Films that contain phosphorus: net spin moment per atom and density of states near the Fermi level from calculation

The table lists the calculated net spin moment per atom and density of states near the Fermi level of 8 films that contain phosphorus, obtained at the PBE level with VASP. The atomic positions and cells came from an earlier relaxation with PBEsol.

```
crystal,crystal structure,film,net moment per atom (μB),DOS within 0.2 eV of the Fermi level (states/eV per atom)
SrCo2P2(101),I4/mmm,7.1 Å,0.000,0.532
CrPdSbP(10-10),–,"7 Å, P at the surface",0.640,0.574
Ba3Mn6Sb2P4(101),–,"11 Å, Sb at the surface",0.701,0.650
BaMn2P2(101),–,"11 Å, P at the surface",0.746,0.677
Mn3BP2(100),–,"8 Å, B at the surface",0.850,0.687
Mn3P2Te(100),–,"8 Å, Te at the surface",1.145,0.714
Mn3AsP2(100),–,"8 Å, As at the surface",1.039,0.774
MnP(100),–,"8 Å, P at the surface",0.881,0.798
```

Crystals with a larger net spin moment per atom mostly had a higher density of states near the Fermi level as well. A counterexample came from Mn3P2Te(100) and MnP(100): with 1.145 μB the net spin moment per atom of Mn3P2Te(100) was larger than the 0.881 μB of MnP(100), but its density of states near the Fermi level of 0.714 states/eV per atom was lower than 0.798 states/eV per atom. The largest net spin moment per atom belonged to Mn3P2Te(100) (1.145 μB), the smallest to SrCo2P2(101) (0.000 μB).